### Calculated lattice parameter a, band gap and lattice parameter b for crystals of space group P2_1/c that contain nitrogen

Using VASP with r2SCAN, we calculated the lattice parameter a, band gap and lattice parameter b for 6 crystals of space group P2_1/c that contain nitrogen. The table shows what came out.

```
crystal,a (Å),band gap (eV),b (Å)
TaSeN,5.543,0.0,5.73
TaSN,5.437,0.3,5.59
SrVN2,6.284,0.5,7.36
ZnSnN2,5.733,0.5,6.72
Na3BN2,5.673,2.3,7.87
TaNO,4.979,2.3,5.04
```

SrVN2 has the largest lattice parameter a here, 6.284 Å, while TaNO has the smallest lattice parameter a, 4.979 Å. The lattice parameter b and the lattice parameter a mostly rise together here.

The tendency does not hold everywhere. Compare Na3BN2 and SrVN2: the lattice parameter b is 7.87 Å for Na3BN2 and 7.36 Å for SrVN2, while the lattice parameter a is 5.673 Å for Na3BN2 and 6.284 Å for SrVN2, so the lattice parameter a of Na3BN2 is smaller. The 3 crystals that contain tantalum have a mean lattice parameter a of 5.320 Å, the others one of 5.897 Å.